**Computed band gap and density for crystals that contain oxygen**

We collect here the band gap and density of 9 crystals that contain oxygen. revPBE calculations in VASP provide every value.

| crystal | band gap (eV) | density (g/cm³) |
|---|---|---|
| MgSiO3 (R3c) | 4.89 | 3.807 |
| LiNbO3 (cubic perovskite) | 1.68 | 3.926 |
| Sr3LiNbO6 (R-3c) | 3.41 | 4.678 |
| Sr3LiTaO6 (R-3c) | 3.89 | 5.544 |
| Ba2NbInO6 (P4/mmm) | 0.31 | 6.252 |
| CaLaRu2O6 (Fm-3m) | 0.00 | 6.298 |
| CoBiO3 (P4mm) | 0.00 | 8.639 |
| HfO2 (Pca2_1) | 4.39 | 10.178 |
| HfO2 (fluorite) | 3.84 | 10.556 |

The band gap hardly separates Sr3LiTaO6 from HfO2 (fluorite), at 3.89 eV and 3.84 eV, while the density does, at 5.544 g/cm³ and 10.556 g/cm³. In this set, the density does not follow the band gap in any recognizable way. revPBE usually gives band gaps that are smaller than the measured values.